Table of electron–phonon coupling constant, lattice parameter c and formation energy for crystals of space group I4_1/amd that contain carbon

This table collects calculated electron–phonon coupling constant, lattice parameter c and formation energy for 7 crystals of space group I4_1/amd that contain carbon, obtained with PBEsol in the unnamed plane-wave code.

```
crystal  electron–phonon coupling λ  c (Å)  formation energy (eV/atom)
TiTaC2                        0.486  8.752                      -0.875
TiNbC2                        0.459  8.758                      -0.820
HfTiC2                        0.206  8.906                      -0.909
ZrTiC2                        0.220  8.966                      -0.848
HfNbC2                        0.522  9.057                      -0.834
ZrTaC2                        0.544  9.100                      -0.836
ZrHfC2                        0.172  9.276                      -0.968
```

Among these crystals, the formation energy is highest for TiNbC2 (-0.820 eV/atom) and lowest for ZrHfC2 (-0.968 eV/atom). In general, the formation energy is higher where the electron–phonon coupling constant is larger.

The tendency does not hold for ZrTaC2 and TiNbC2. Although ZrTaC2 has a larger electron–phonon coupling constant, 0.544 against 0.459, its formation energy of -0.836 eV/atom is lower than the -0.820 eV/atom of TiNbC2. For the 3 crystals that contain hafnium, the mean formation energy is -0.904 eV/atom, against -0.845 eV/atom for the rest.